### Mean nearest-neighbour distance, formation energy and density of states near the Fermi level computed for crystals that contain sulfur

The mean nearest-neighbour distance, formation energy and density of states near the Fermi level of 11 crystals that contain sulfur are given in the table. All of them were obtained from calculations with PBE in GPAW.

```json
[
  {"crystal": "Cd2SeS", "structure": "R-3m", "mean nearest-neighbour distance (Å)": 2.79, "formation energy (eV/atom)": -0.49, "DOS within 0.2 eV of the Fermi level (states/eV per atom)": 0.109},
  {"crystal": "Cd3Te2S", "structure": "P-3m1", "mean nearest-neighbour distance (Å)": 2.92, "formation energy (eV/atom)": -0.32, "DOS within 0.2 eV of the Fermi level (states/eV per atom)": 0.294},
  {"crystal": "Mn2BeSeS2", "structure": "P3m1", "mean nearest-neighbour distance (Å)": 2.29, "formation energy (eV/atom)": -0.52, "DOS within 0.2 eV of the Fermi level (states/eV per atom)": 0.303},
  {"crystal": "Ta2SbPS2", "structure": "Cm", "mean nearest-neighbour distance (Å)": 2.52, "formation energy (eV/atom)": -0.61, "DOS within 0.2 eV of the Fermi level (states/eV per atom)": 0.339},
  {"crystal": "TaNbS5", "structure": "I4mm", "mean nearest-neighbour distance (Å)": 2.33, "formation energy (eV/atom)": -0.54, "DOS within 0.2 eV of the Fermi level (states/eV per atom)": 0.450},
  {"crystal": "Hf2SN", "structure": "Pmm2", "mean nearest-neighbour distance (Å)": 2.41, "formation energy (eV/atom)": -1.31, "DOS within 0.2 eV of the Fermi level (states/eV per atom)": 0.490},
  {"crystal": "NbSO", "structure": "Cmmm", "mean nearest-neighbour distance (Å)": 2.19, "formation energy (eV/atom)": -1.66, "DOS within 0.2 eV of the Fermi level (states/eV per atom)": 0.529},
  {"crystal": "Ti4CS", "structure": "I-4m2", "mean nearest-neighbour distance (Å)": 2.15, "formation energy (eV/atom)": -0.66, "DOS within 0.2 eV of the Fermi level (states/eV per atom)": 0.563},
  {"crystal": "TaNbS5", "structure": "Pm", "mean nearest-neighbour distance (Å)": 2.39, "formation energy (eV/atom)": -0.63, "DOS within 0.2 eV of the Fermi level (states/eV per atom)": 0.576},
  {"crystal": "MnCoS", "structure": "half-Heusler", "mean nearest-neighbour distance (Å)": 2.36, "formation energy (eV/atom)": -0.03, "DOS within 0.2 eV of the Fermi level (states/eV per atom)": 0.706},
  {"crystal": "Cu3CS", "structure": "Pmmm", "mean nearest-neighbour distance (Å)": 2.08, "formation energy (eV/atom)": 0.58, "DOS within 0.2 eV of the Fermi level (states/eV per atom)": 0.735}
]
```

Of the crystals in the table, Cu3CS has the highest density of states near the Fermi level (0.735 states/eV per atom) and Cd2SeS the lowest density of states near the Fermi level (0.109 states/eV per atom). As a rough guide, the crystals whose mean nearest-neighbour distance is larger are mostly the ones whose density of states near the Fermi level is lower. An example that does not fit is Hf2SN, whose mean nearest-neighbour distance of 2.41 Å is larger than the 2.29 Å of Mn2BeSeS2, while its density of states near the Fermi level, at 0.490 states/eV per atom, is higher than the 0.303 states/eV per atom of Mn2BeSeS2. MnCoS and NbSO go against the trend as well. The mean nearest-neighbour distance of MnCoS is larger (2.36 Å compared with 2.19 Å), but its density of states near the Fermi level (0.706 states/eV per atom) is higher than that of NbSO (0.529 states/eV per atom). A similar mean nearest-neighbour distance does not guarantee a similar density of states near the Fermi level. TaNbS5 (I4mm) and MnCoS sit at 2.33 Å and 2.36 Å, yet their density of states near the Fermi level values are 0.450 states/eV per atom and 0.706 states/eV per atom.